Density of states near the Fermi level and maximum atomic spin moment, calculated with PBEsol in GPAW, for 6 point defects in crystals that contain chromium. Values are below.

| crystal | crystal structure | defect | DOS within 0.4 eV of the Fermi level (states/eV per atom) | max. spin moment of an atom (μB) |
|---|---|---|---|---|
| MnCrO4 | Cmmm | Mn vacancy, cell of 23 atoms | 0.402 | 2.4 |
| Ti2CrN3 | P-3m1 | Nb-doped, cell of 24 atoms | 0.452 | 2.0 |
| Cr2CoO4 | spinel | Mg-doped, cell of 28 atoms | 0.459 | 2.7 |
| TiCrC2 | R-3m | N interstitial, cell of 29 atoms | 0.506 | 0.9 |
| TiCrB4 | P6/mmm | 25% C | 0.530 | 1.7 |
| CrCS | Pmn2_1 | Cr vacancy, cell of 23 atoms | 0.557 | 0.4 |

Density of states near the Fermi level runs from 0.402 states/eV per atom for the Mn vacancy in MnCrO4 up to 0.557 states/eV per atom for the Cr vacancy in CrCS. Density of states near the Fermi level and maximum atomic spin moment tend to move in opposite directions here. There are exceptions. Mg-doped Cr2CoO4 and the Mn vacancy in MnCrO4 go against this. Density of states near the Fermi level: 0.459 states/eV per atom for Mg-doped Cr2CoO4, 0.402 states/eV per atom for the Mn vacancy in MnCrO4. Maximum atomic spin moment: 2.7 μB for Mg-doped Cr2CoO4, 2.4 μB for the Mn vacancy in MnCrO4. So Mg-doped Cr2CoO4 has the higher density of states near the Fermi level but the larger maximum atomic spin moment.